## Fermi velocity and density of states near the Fermi level for a set of crystals of two elements

The table lists the Fermi velocity and density of states near the Fermi level of 13 crystals of two elements, calculated with LDA in Quantum ESPRESSO. All structures had first been relaxed, using PBEsol. The mean atomic mass needs no calculation beyond the formula.

| crystal | mean atomic mass (u) | mean Fermi velocity (×10⁵ m/s) | DOS within 0.2 eV of the Fermi level (states/eV per atom) |
|---|---|---|---|
| CrN (rock salt) | 33.00 | 2.96 | 1.0 |
| AuSn (NiAs type) | 157.84 | 11.45 | 0.3 |
| CaGe2 (P6/mmm) | 61.78 | 7.94 | 0.4 |
| CrB2 (P6/mmm) | 24.54 | 2.78 | 0.9 |
| FeB (Cmcm) | 33.33 | 2.42 | 0.8 |
| Ta2W (Fmmm) | 181.91 | 5.70 | 0.9 |
| NbN (rock salt) | 53.46 | 8.48 | 0.5 |
| LaTl3 (Cu3Au type) | 188.01 | 6.23 | 0.5 |
| ZrTa (R-3m) | 136.09 | 5.08 | 1.4 |
| SiGe (I-4m2) | 50.36 | 13.33 | 0.4 |
| CaGe2 (Cmmm) | 61.78 | 7.61 | 0.4 |
| NiS (rock salt) | 45.38 | 7.00 | 0.7 |
| GaSb (I-4m2) | 95.74 | 12.12 | 0.4 |

In most cases, the crystals with the higher density of states near the Fermi level have the lower Fermi velocity. Exceptions exist. For ZrTa, the density of states near the Fermi level is 1.4 states/eV per atom and the Fermi velocity 5.08 ×10⁵ m/s, for FeB they are 0.8 states/eV per atom and 2.42 ×10⁵ m/s, so the density of states near the Fermi level of ZrTa is higher while its Fermi velocity is higher.

Averaged over the 3 crystals that contain germanium, the Fermi velocity is 9.63 ×10⁵ m/s, against 6.42 ×10⁵ m/s for the others. The Fermi velocity ranges from 2.42 ×10⁵ m/s for FeB to 13.33 ×10⁵ m/s for SiGe.